# Calculated distance to the site's neighbours, change in volume per atom, maximum gap near the Fermi level and maximum atomic spin moment of point defects in crystals that contain cadmium

Calculated distance to the site's neighbours, change in volume per atom, maximum gap near the Fermi level and maximum atomic spin moment are tabulated for 9 point defects in crystals that contain cadmium. Calculations were done with r2SCAN+rVV10 in the unnamed code.

| crystal | crystal structure | defect | mean distance to neighbours (Å) | change in volume (%) | max. gap near the Fermi level (eV) | max. spin moment of an atom (μB) |
|---|---|---|---|---|---|---|
| CdAg2SiS4 | Pmn2_1 | Sb-doped, cell of 32 atoms | 2.4867 | 2.5 | 0.779 | 0.24 |
| Ga4CdO7 | C2/c | Hg-doped, cell of 24 atoms | 2.1811 | 2.1 | 1.614 | 0.47 |
| CdSiP2 | I-42d | Bi-doped, cell of 40 atoms | 2.7598 | 1.2 | 0.471 | 0.18 |
| Cd2Si2As3P | C2 | Ge-doped, cell of 32 atoms | 2.4943 | 1.0 | 0.824 | 0.20 |
| CdSiN2 | Pna2_1 | C-doped, cell of 32 atoms | 1.8364 | 1.0 | 0.990 | 0.37 |
| Cd5HgSe5S | R3 | Sb-doped, cell of 48 atoms | 2.7853 | 0.9 | 0.305 | 0.31 |
| CdSe | wurtzite | Mn-doped, cell of 36 atoms | 2.5377 | −0.7 | 0.997 | 4.44 |
| CdTe | P3_121 | Mn-doped, cell of 24 atoms | 2.7642 | −0.8 | 0.601 | 4.53 |
| CdS | zinc blende | Ir-doped, cell of 32 atoms | 2.3655 | −1.3 | 0.606 | 1.56 |

A larger maximum atomic spin moment mostly goes with a smaller change in volume per atom here. Against this trend, the change in volume per atom of Hg-doped Ga4CdO7 (2.1 %) is larger than that of Ge-doped Cd2Si2As3P (1.0 %), even though the maximum atomic spin moment of Hg-doped Ga4CdO7 (0.47 μB) is larger than that of Ge-doped Cd2Si2As3P (0.20 μB). A further exception is found for Sb-doped CdAg2SiS4 and Bi-doped CdSiP2: Sb-doped CdAg2SiS4 has the larger maximum atomic spin moment (0.24 μB against 0.18 μB), yet its change in volume per atom is larger than that of Bi-doped CdSiP2 (2.5 % against 1.2 %). At 2.5 %, the change in volume per atom of Sb-doped CdAg2SiS4 is the largest in the table. The smallest is that of Ir-doped CdS, at −1.3 %.